**Crystals that contain selenium, with calculated Young's modulus, band gap and transverse speed of sound**

This page collects calculated values of Young's modulus, band gap and transverse speed of sound for 8 crystals that contain selenium. All calculations were carried out in VASP with PBEsol.

| crystal | structure | Young's modulus (GPa) | band gap (eV) | transverse speed of sound (km/s) |
|---|---|---|---|---|
| Mg4Te3Se | Pmm2 | 33.74 | 1.954 | 1.84 |
| Mg2TeSe | Pmn2_1 | 34.38 | 1.888 | 1.88 |
| BaLi2GeSe4 | I-42m | 47.87 | 1.194 | 2.04 |
| LiCoSe2 | R-3m | 85.24 | 0.367 | 2.43 |
| MgPbSe2 | P4/mmm | 82.17 | 0.000 | 2.25 |
| MgPb3Se4 | Pm-3m | 78.62 | 0.000 | 2.05 |
| Mg3PtTe2Se2 | Pmmm | 81.97 | 0.000 | 2.24 |
| BeAg2SnSe4 | I-42m | 49.61 | 0.000 | 1.78 |

- For the 3 entries that contain tellurium, the band gap averages 1.281 eV. The corresponding mean for the other entries is 0.312 eV.
- A higher Young's modulus usually goes with a smaller band gap in this table.
- A case that does not fit is the comparison of LiCoSe2 (Young's modulus 85.24 GPa, band gap 0.367 eV) with MgPb3Se4 (Young's modulus 78.62 GPa, band gap 0.000 eV), where the higher Young's modulus is accompanied by a larger band gap.